We calculated basal-plane product of resistivity and mean free path and density for 6 crystals of space group P-3m1 that contain nickel. The method was PBEsol, and the program was Quantum ESPRESSO 7.5.

| crystal | basal-plane product of resistivity and mean free path (×10⁻¹⁶ Ω m²) | density (g/cm³) |
|---|---|---|
| Al3NiRu2 | 13.964 | 7.5 |
| Al3NiCu2 | 11.720 | 6.0 |
| Al2Ni | 10.126 | 4.6 |
| Al3NiRh2 | 9.283 | 7.5 |
| NiMo2 | 4.815 | 10.0 |
| NiRu2 | 3.864 | 11.5 |

The highest density belongs to NiRu2. The lowest belongs to Al2Ni. The basal-plane product of resistivity and mean free path and the density tend to move in opposite directions. One exception involves Al3NiRu2 and Al2Ni. Of the two, Al3NiRu2 has the larger basal-plane product of resistivity and mean free path, 13.964 ×10⁻¹⁶ Ω m² to 10.126 ×10⁻¹⁶ Ω m². Its density, at 7.5 g/cm³, is higher than the 4.6 g/cm³ of Al2Ni.